A table of computed electron affinity, ionisation energy and band gap for films with (001) faces

We calculated the electron affinity, ionisation energy and band gap of 14 films with (001) faces with PBEsol. The runs were done in GPAW. The table below collects the results.

| crystal | crystal structure | film | electron affinity (eV) | ionisation energy (eV) | band gap (eV) |
|---|---|---|---|---|---|
| NaClO4(001) | Cmcm | 10.7 Å | 1.9 | 7.569 | 5.6 |
| KCl(001) | rock salt | 12.5 Å | 1.2 | 6.251 | 5.0 |
| SiO2(001) | P4_12_12 | 10.6 Å | 4.3 | 8.095 | 3.8 |
| MgHf2O5(001) | Cmcm | 15.5 Å | 1.7 | 5.444 | 3.7 |
| NaH(001) | rock salt | 11.9 Å | 0.9 | 4.139 | 3.3 |
| C(001) | Ia-3 | 6.7 Å, H-capped | 1.0 | 3.569 | 2.6 |
| MgSe(001) | rock salt | 8.2 Å | 3.5 | 5.387 | 1.9 |
| InI(001) | Cmcm | 9.4 Å | 3.6 | 5.150 | 1.6 |
| Ge(001) | diamond | 7.1 Å, H-capped | 3.5 | 4.935 | 1.5 |
| ZnP2(001) | – | 14 Å, P at the surface | 3.6 | 5.068 | 1.4 |
| Cd2P3I(001) | C2/c | 3.7 Å | 3.7 | 4.918 | 1.2 |
| NaSb(001) | P2_1/c | 16.4 Å | 2.8 | 3.438 | 0.7 |
| Sn(001) | diamond | 13.1 Å, H-capped | 4.3 | 4.648 | 0.3 |
| LiMgN(001) | Pnma | 7.5 Å | 2.6 | 2.787 | 0.2 |

SiO2(001) has the highest ionisation energy in the table, at 8.095 eV. LiMgN(001) has the lowest, at 2.787 eV. We observe a positive trend between the band gap and the ionisation energy. Exceptions may occur. NaH(001) and ZnP2(001) run against this trend. NaH(001) has the larger band gap (3.3 eV against 1.4 eV). Yet its ionisation energy is lower (4.139 eV against 5.068 eV). The trend likewise fails for C(001) and Ge(001). With 2.6 eV against 1.5 eV, C(001) has the larger band gap. The ionisation energy of C(001) (3.569 eV) is still lower than that of Ge(001) (4.935 eV). The 3 crystals that contain oxygen have a mean ionisation energy of 7.036 eV. The remaining crystals average 4.572 eV.